We computed minimum direct gaps with PBE+D3 in CP2K for 11 crystals of space group Cm, and the table gives the results. The structures used here had already been relaxed with PBEsol. Unlike the other columns, the mean atomic mass needs no calculation, since the formula fixes it.

<table>
<tr><th>crystal</th><th>minimum direct gap (eV)</th><th>mean atomic mass (u)</th></tr>
<tr><td>MgZn3O4</td><td>1.30</td><td>36</td></tr>
<tr><td>Al2GaInSb4</td><td>0.47</td><td>91</td></tr>
<tr><td>AlGaS3</td><td>1.31</td><td>39</td></tr>
<tr><td>GaAlN2</td><td>2.99</td><td>31</td></tr>
<tr><td>MgZnO2</td><td>1.87</td><td>30</td></tr>
<tr><td>AlGaO3</td><td>3.33</td><td>29</td></tr>
<tr><td>AlGaSe3</td><td>0.92</td><td>67</td></tr>
<tr><td>Mg4Zn3O7</td><td>2.56</td><td>29</td></tr>
<tr><td>K3Na3Cu6As4</td><td>0.71</td><td>54</td></tr>
<tr><td>AlGaB2N4</td><td>3.98</td><td>22</td></tr>
<tr><td>Mg2ZnHg2Te5</td><td>0.69</td><td>115</td></tr>
</table>

For the minimum direct gap, the extremes are AlGaB2N4 (3.98 eV) and Al2GaInSb4 (0.47 eV). As a rule, crystals with a larger minimum direct gap here have a lower mean atomic mass, though not every pair follows it. The tendency does not hold for AlGaS3 compared with MgZn3O4. Although the minimum direct gap of AlGaS3 is larger, at 1.31 eV against 1.30 eV, its mean atomic mass of 39 u is higher than the 36 u of MgZn3O4. Here the minimum direct gap decreases step by step as one element moves down its group: AlGaO3 3.33 eV, AlGaS3 1.31 eV, AlGaSe3 0.92 eV.